Unnamed-code calculations with r2SCAN supplied the density of states near the Fermi level, elastic constant C13 and transverse speed of sound of the 9 crystals that contain hafnium tabulated below.

| crystal | structure | DOS within 0.2 eV of the Fermi level (states/eV per atom) | C13 (GPa) | transverse speed of sound (km/s) |
|---|---|---|---|---|
| HfTa3C4 | I4/mmm | 0.271 | 129 | 4.01 |
| Hf3Al2WC2 | P3m1 | 0.280 | 92 | 3.37 |
| Zr2HfN3 | I4/mmm | 0.293 | 119 | 4.11 |
| HfVWC2 | R3m | 0.296 | 154 | 3.61 |
| HfNb2WN4 | P-6m2 | 0.360 | 178 | 3.95 |
| HfTa2SiC4 | P3m1 | 0.501 | 142 | 2.77 |
| Hf2WCN2 | P3m1 | 0.502 | 101 | 3.56 |
| HfNbGe2 | P4/mmm | 0.558 | 45 | 2.59 |
| Hf2Ni3S2 | R-3m | 0.593 | 116 | 2.53 |

The density of states near the Fermi level ranges from 0.271 states/eV per atom for HfTa3C4 to 0.593 states/eV per atom for Hf2Ni3S2. Crystals with a higher transverse speed of sound tend to have a lower density of states near the Fermi level.

Compared with Hf3Al2WC2, HfNb2WN4 has a higher transverse speed of sound, 3.95 km/s against 3.37 km/s. Even so, its density of states near the Fermi level of 0.360 states/eV per atom is higher than that of Hf3Al2WC2, 0.280 states/eV per atom. Close in transverse speed of sound at 3.61 km/s and 3.56 km/s, HfVWC2 and Hf2WCN2 stand well apart in density of states near the Fermi level, at 0.296 states/eV per atom and 0.502 states/eV per atom.